### Calculated maximum atomic spin moment and density of states near the Fermi level of films with (10-10) faces

The maximum atomic spin moment and density of states near the Fermi level given here for 10 films with (10-10) faces were calculated, with PBE as the method and the unnamed code as the code.

```
crystal             crystal structure    film  max. spin moment of an atom (μB)  DOS within 0.2 eV of the Fermi level (states/eV per atom)
NiAu(10-10)                      R-3m   4.1 Å                             0.839                                                       1.38
Ni(10-10)                         hcp  12.9 Å                             0.759                                                       1.98
Mn3Ga2InNi6(10-10)              P-3m1   3.6 Å                             3.695                                                       0.56
CrSb(10-10)                 NiAs type   3.5 Å                             3.093                                                       0.98
FePt(10-10)                      R-3m   4.7 Å                             3.055                                                       0.95
MnPtTe2(10-10)                  P-3m1  11.1 Å                             4.177                                                       0.48
Mn3CdTe4(10-10)                 P-3m1   7.3 Å                             3.946                                                       0.59
NiCu3Pt2(10-10)                 P-3m1   4.7 Å                             0.459                                                       1.03
FePd(10-10)                      R-3m   4.7 Å                             2.985                                                       0.79
NiPd5(10-10)                    P-3m1   9.6 Å                             0.962                                                       1.77
```

In most cases, the crystal with the higher density of states near the Fermi level has the smaller maximum atomic spin moment. An example that does not fit is CrSb(10-10), whose density of states near the Fermi level (0.98 states/eV per atom) is higher than that of FePd(10-10) (0.79 states/eV per atom), although its maximum atomic spin moment (3.093 μB) is larger than that of FePd(10-10) (2.985 μB). A further exception is NiPd5(10-10) compared with NiCu3Pt2(10-10). The density of states near the Fermi level of NiPd5(10-10) is higher (1.77 states/eV per atom versus 1.03 states/eV per atom), while its maximum atomic spin moment is larger (0.962 μB versus 0.459 μB). Averaged over the 3 crystals that contain manganese, the density of states near the Fermi level is 0.54 states/eV per atom. For the rest it is 1.27 states/eV per atom.